The table lists the electron affinity, ionisation energy and minimum direct gap of 11 films with (010) faces, calculated with PBE0@PBE in GPAW 26.7.0. Before these calculations, each structure was relaxed with PBEsol.

```
crystal          crystal structure    film  electron affinity (eV)  ionisation energy (eV)  minimum direct gap (eV)
Hf3SiO8(010)                  Cmmm   9.9 Å                     4.0                    8.74                     4.78
InI(010)                      Cmcm   6.2 Å                     2.1                    5.31                     3.30
ZrHfO4(010)                 P2_1/m   7.2 Å                     1.1                    7.39                     6.37
Ga2Se3(010)                     Cc   5.8 Å                     3.5                    6.51                     3.30
Na2CdSnSe4(010)               C2/m   4.0 Å                     2.9                    6.59                     3.65
Mg2SnO4(010)                  Pbam   9.8 Å                     2.9                    8.37                     5.61
Ga3InP4(010)                    Cm   7.8 Å                     3.5                    6.09                     3.08
Ga5InAs6(010)                   Cm  12.2 Å                     3.5                    5.61                     2.18
BaCl2(010)                    Pnma   7.0 Å                     1.2                    8.46                     7.29
AlHO2(010)                    Pnma   5.7 Å                     2.0                    8.97                     6.97
Al2In2As3P(010)                 Cm   6.2 Å                     4.3                    5.92                     1.75
```

The electron affinity is largest for Al2In2As3P(010) and smallest for ZrHfO4(010), at 4.3 eV and 1.1 eV. Crystals with a larger electron affinity mostly have a smaller minimum direct gap. Against this, Hf3SiO8(010) has a larger electron affinity than InI(010) (4.0 eV against 2.1 eV) but a larger minimum direct gap (4.78 eV against 3.30 eV). The electron affinity averages 3.5 eV among the 3 crystals that contain gallium and 2.6 eV among the others.